Mean nearest-neighbour distance and density calculated for crystals of space group P3m1

Calculations with GFN1-xTB in tblite provided the mean nearest-neighbour distance and density of the 8 crystals of space group P3m1 listed here. Unlike the other columns, the mean atomic mass requires no calculation beyond the formula.

\begin{tabular}{lrrr}
\hline
crystal & mean nearest-neighbour distance (Å) & mean atomic mass (u) & density (g/cm³) \\
\hline
Ge11Sn5 & 2.52 & 87 & 5.4 \\
In4SbP3 & 2.61 & 84 & 4.9 \\
In2AsP & 2.59 & 84 & 5.1 \\
Ge13Sn3 & 2.50 & 81 & 5.3 \\
Ga2AsP & 2.46 & 61 & 4.4 \\
Al2AsP & 2.39 & 40 & 3.1 \\
Si6GeSn2C7 & 1.98 & 35 & 4.5 \\
Al2B6AsP7 & 2.05 & 26 & 3.0 \\
\hline
\end{tabular}

In this set, Si6GeSn2C7 has the smallest mean nearest-neighbour distance, 1.98 Å, and In4SbP3 the largest, 2.61 Å. In general, the mean atomic mass is higher where the mean nearest-neighbour distance is larger. The tendency fails for In4SbP3 and Ge11Sn5. Although In4SbP3 has the larger mean nearest-neighbour distance, 2.61 Å against 2.52 Å, its mean atomic mass of 84 u is lower than the 87 u of Ge11Sn5.